# Computed mean nearest-neighbour distance and work function for films with (100) faces that contain silicon

The table below lists the mean nearest-neighbour distance and work function of 11 films with (100) faces that contain silicon, all calculated with LDA in the unnamed code.

\begin{tabular}{lrrrr}
\hline
crystal & crystal structure & film & mean nearest-neighbour distance (Å) & work function (eV) \\
\hline
Si2Ge3C(100) & Imm2 & 5.5 Å & 2.044 & 5.115 \\
Ni3SiGe2(100) & – & 8 Å, Si at the surface & 2.281 & 4.977 \\
Ni4PtSi2Ge(100) & – & 9 Å, Pt at the surface & 2.284 & 5.303 \\
Ni2SiGe(100) & P2\_1 & 18.2 Å & 2.320 & 4.818 \\
NiPtSiGe(100) & P2\_1 & 10.8 Å & 2.322 & 5.022 \\
Si2Pb3C(100) & I-4m2 & 4.1 Å & 2.399 & 4.682 \\
YIr2Si2(100) & I4/mmm & 8.0 Å & 2.471 & 4.659 \\
ThPd2Si2(100) & I4/mmm & 4.2 Å & 2.506 & 4.481 \\
Ti2Ta3WSi6(100) & – & 10 Å, W at the surface & 2.507 & 4.551 \\
WMoSi4(100) & Cmmm & 11.2 Å & 2.524 & 4.506 \\
TiTaSi2(100) & – & 10 Å, Ti at the surface & 2.538 & 4.314 \\
\hline
\end{tabular}

The mean nearest-neighbour distance and the work function tend to move in opposite directions: where the mean nearest-neighbour distance is larger, the work function is mostly smaller. Ni4PtSi2Ge(100) and Si2Ge3C(100) go against this: Ni4PtSi2Ge(100) has the larger mean nearest-neighbour distance of the two (2.284 Å against 2.044 Å), yet its work function is larger (5.303 eV against 5.115 eV). At one end of the range stands TiTaSi2(100), whose mean nearest-neighbour distance of 2.538 Å is the largest in the table, and at the other end Si2Ge3C(100), with 2.044 Å.